# Calculated electron affinity, band gap and ionisation energy of films with (11-20) faces

Each row gives one of 10 films with (11-20) faces. The columns hold the electron affinity, band gap and ionisation energy, as calculated with LDA in GPAW. All calculations start from structures that had been relaxed with PBEsol.

\begin{tabular}{lrrrrr}
\hline
crystal & crystal structure & film & electron affinity (eV) & band gap (eV) & ionisation energy (eV) \\
\hline
MgBeO2(11-20) & P3m1 & 13.5 Å & 2.1 & 3.4 & 5.52 \\
Pb2SeS(11-20) & R-3m & 4.2 Å & 3.3 & 1.5 & 4.87 \\
Mg2BrCl3(11-20) & P-6m2 & 4.3 Å & 3.7 & 3.3 & 7.04 \\
Cd2HgTe2Se(11-20) & P3m1 & 4.5 Å & 3.9 & 1.6 & 5.54 \\
Al2SbAs(11-20) & P3m1 & 8.4 Å & 4.1 & 1.3 & 5.35 \\
InAuTe2(11-20) & P3m1 & 9.1 Å & 4.3 & 0.9 & 5.12 \\
AlGaInP3(11-20) & P3m1 & 7.9 Å & 4.4 & 1.2 & 5.64 \\
GaInAsN(11-20) & – & 7 Å, As at the surface & 4.6 & 0.2 & 4.76 \\
Al3AsP2(11-20) & P3m1 & 7.8 Å & 4.6 & 1.2 & 5.78 \\
InCuSe2(11-20) & R3m & 8.2 Å & 4.8 & 0.3 & 5.07 \\
\hline
\end{tabular}

In this table, the band gap tends to be smaller where the electron affinity is larger. Al3AsP2(11-20) has a larger electron affinity than InAuTe2(11-20), at 4.6 eV against 4.3 eV. Yet its band gap is larger, at 1.2 eV against 0.9 eV.